Table of surface energy, ionisation energy and band gap for films that contain bromine

The table lists the surface energy, ionisation energy and band gap of 15 films that contain bromine, all calculated with PBE in GPAW 26.7.0.

| crystal | crystal structure | film | surface energy (J/m²) | ionisation energy (eV) | band gap (eV) |
|---|---|---|---|---|---|
| WSBr(001) | F-43m | 5.0 Å | 0.271 | 4.4 | 0.25 |
| CrCuAsBr(11-20) | R3m | 5.6 Å | 0.283 | 4.0 | 0.29 |
| RbAuBr3(010) | C2/m | 11.2 Å | 0.098 | 6.3 | 0.98 |
| Ag2BrCl(11-20) | R-3m | 8.1 Å | 0.226 | 5.8 | 1.13 |
| CsKPtBr3Cl3(11-20) | R3m | 11.2 Å | 0.075 | 6.6 | 1.65 |
| Rb2SnBr6(111) | Fm-3m | 6.4 Å | 0.045 | 6.4 | 1.74 |
| GaCuAsBr(11-20) | R3m | 4.1 Å | 0.252 | 5.3 | 1.78 |
| K2IBr(110) | P4/mmm | 8.9 Å | 0.124 | 5.2 | 3.25 |
| SrCaBr4(11-20) | R-3m | 10.4 Å | 0.164 | 6.0 | 3.73 |
| Na3BrCl2(11-20) | P-6m2 | 6.0 Å | 0.253 | 6.2 | 4.00 |
| RbKIBr(110) | P4/mmm | 14.1 Å | 0.087 | 5.8 | 4.00 |
| CsLiBr2(100) | P4/nmm | 13.1 Å | 0.143 | 5.9 | 4.20 |
| CsAlBr4(100) | Pnma | 12.6 Å | 0.042 | 6.8 | 4.35 |
| Na2BrF(110) | P4/mmm | 5.6 Å | -0.002 | 6.9 | 4.70 |
| Li2BrCl(110) | P4/mmm | 21.4 Å | 0.081 | 6.9 | 5.36 |

Crystals with a higher surface energy mostly have a lower ionisation energy. The tendency does not hold for Na3BrCl2(11-20) and K2IBr(110). The surface energy of Na3BrCl2(11-20) is higher (0.253 J/m² against 0.124 J/m²), but its ionisation energy is higher (6.2 eV against 5.2 eV).